### Crystals of space group P-6m2 that contain molybdenum: formation energy, density of states near the Fermi level and mean nearest-neighbour distance

Set: 10 crystals of space group P-6m2 that contain molybdenum. Quantities: formation energy, density of states near the Fermi level and mean nearest-neighbour distance. Source: PBEsol calculations in GPAW. Mean atomic mass is a property of the formula, not an output of the calculations.

```
crystal,mean atomic mass (u),formation energy (eV/atom),DOS within 0.2 eV of the Fermi level (states/eV per atom),mean nearest-neighbour distance (Å)
NbRu6Mo,99.41,-0.084,1.242,2.6773
TiCo6Mo,62.18,-0.207,0.921,2.4432
TaWMo2P4,85.07,-0.069,0.811,2.3657
W2MoN3,84.28,-0.381,0.524,2.1568
VMo2N3,47.48,-0.814,0.491,2.1124
Ta2MoN3,83.31,-1.022,0.386,2.1961
Ta3MoN4,86.85,-1.125,0.366,2.2015
TiMo2N3,46.96,-0.977,0.366,2.1390
WMo3N4,65.96,-0.582,0.358,2.1406
TaMo3N4,65.60,-0.776,0.330,2.1625
```

The mean nearest-neighbour distance is largest for NbRu6Mo and smallest for VMo2N3. The two values are 2.6773 Å and 2.1124 Å. In most cases, where the mean atomic mass is higher, the mean nearest-neighbour distance is larger. Not all pairs follow the trend. W2MoN3 has a higher mean atomic mass than TiCo6Mo (84.28 u vs. 62.18 u). Its mean nearest-neighbour distance is smaller, though: 2.1568 Å vs. 2.4432 Å.